Computed net spin moment per atom and density of crystals of four elements

Below are 8 crystals of four elements. For each, the net spin moment per atom and density were calculated with r2SCAN, using VASP.

```json
[
  {"crystal": "Sr4TiRuO8", "structure": "Cmmm", "net moment per atom (μB)": 0.14, "density (g/cm³)": 5.397},
  {"crystal": "CuSi2SnO6", "structure": "C2/c", "net moment per atom (μB)": 0.10, "density (g/cm³)": 4.347},
  {"crystal": "Fe3Co4Ni2Si3", "structure": "P-3m1", "net moment per atom (μB)": 1.29, "density (g/cm³)": 7.599},
  {"crystal": "ZrTi2VO8", "structure": "Cm", "net moment per atom (μB)": 0.08, "density (g/cm³)": 4.026},
  {"crystal": "TiCo2SnO6", "structure": "R3", "net moment per atom (μB)": 0.60, "density (g/cm³)": 5.847},
  {"crystal": "FeCo2NiB4", "structure": "Pm", "net moment per atom (μB)": 0.10, "density (g/cm³)": 7.384},
  {"crystal": "Sr2CuSO6", "structure": "I4/m", "net moment per atom (μB)": 0.10, "density (g/cm³)": 5.540},
  {"crystal": "FeRuBi2O6", "structure": "Cm", "net moment per atom (μB)": 0.60, "density (g/cm³)": 8.453}
]
```

Among these crystals, the density of FeRuBi2O6 is highest, namely 8.453 g/cm³. That of ZrTi2VO8 is lowest, namely 4.026 g/cm³. Crystals with a larger net spin moment per atom tend to have a higher density as well. The rule is not strict. Not every pair follows this. Sr4TiRuO8 has a net spin moment per atom of 0.14 μB, and FeCo2NiB4 one of 0.10 μB. The density of Sr4TiRuO8 is lower, however, at 5.397 g/cm³ compared with 7.384 g/cm³.